Computed lattice parameter c, band gap and density of crystals with the rutile structure

I ran optB86b-vdW calculations in VASP for 6 crystals with the rutile structure, and the table gives their lattice parameter c, band gap and density. Mean atomic masses are taken from the formulas and are not calculated results.

```json
[
  {"crystal": "SiO2", "c (Å)": 2.694, "band gap (eV)": 5.31, "density (g/cm³)": 4.19, "mean atomic mass (u)": 20},
  {"crystal": "HfO2", "c (Å)": 3.216, "band gap (eV)": 3.91, "density (g/cm³)": 9.31, "mean atomic mass (u)": 70},
  {"crystal": "TiO2", "c (Å)": 2.961, "band gap (eV)": 1.79, "density (g/cm³)": 4.20, "mean atomic mass (u)": 27},
  {"crystal": "SnO2", "c (Å)": 3.235, "band gap (eV)": 0.81, "density (g/cm³)": 6.74, "mean atomic mass (u)": 50},
  {"crystal": "TiS2", "c (Å)": 3.387, "band gap (eV)": 0.00, "density (g/cm³)": 3.20, "mean atomic mass (u)": 37},
  {"crystal": "PbO2", "c (Å)": 3.449, "band gap (eV)": 0.00, "density (g/cm³)": 9.05, "mean atomic mass (u)": 80}
]
```

HfO2 and SnO2 have nearly the same lattice parameter c (3.216 Å and 3.235 Å) but clearly different values of the band gap (3.91 eV and 0.81 eV). Where the lattice parameter c is larger, the band gap is mostly smaller. HfO2 does not follow this: its lattice parameter c is larger than that of TiO2 (3.216 Å against 2.961 Å), yet its band gap is larger (3.91 eV against 1.79 eV).